The mean nearest-neighbour distance, work function and density of states near the Fermi level of 6 films with (110) faces were calculated with PW91 in GPAW 26.7.0, and the results are collected in the following table.

```
crystal         crystal structure                     film  mean nearest-neighbour distance (Å)  work function (eV)  DOS within 0.2 eV of the Fermi level (states/eV per atom)
Ba2Ca3(110)                     –  10 Å, Ba at the surface                                 3.83               2.364                                                      1.603
Sr2Ca3(110)                     –  10 Å, Sr at the surface                                 3.84               2.607                                                      1.451
Ca(110)                         –  10 Å, Ca at the surface                                 3.85               2.840                                                      1.383
HfCu(110)               CsCl type                   11.3 Å                                 2.74               4.022                                                      1.408
RhRe(110)                       –  10 Å, Rh at the surface                                 2.62               4.931                                                      1.243
Pt2Rh3Re5(110)                  –  10 Å, Pt at the surface                                 2.63               5.106                                                      1.195
```

The density of states near the Fermi level ranges from 1.195 states/eV per atom for Pt2Rh3Re5(110) up to 1.603 states/eV per atom for Ba2Ca3(110). As a rule, though not without exceptions, a higher density of states near the Fermi level goes together with a smaller work function in this table. One exception is HfCu(110) compared with Ca(110). Its density of states near the Fermi level of 1.408 states/eV per atom exceeds the 1.383 states/eV per atom of Ca(110), while its work function of 4.022 eV is larger than the 2.840 eV of Ca(110). Taking the 3 crystals that contain calcium as one group, we find a mean density of states near the Fermi level of 1.479 states/eV per atom, and for all other crystals 1.282 states/eV per atom.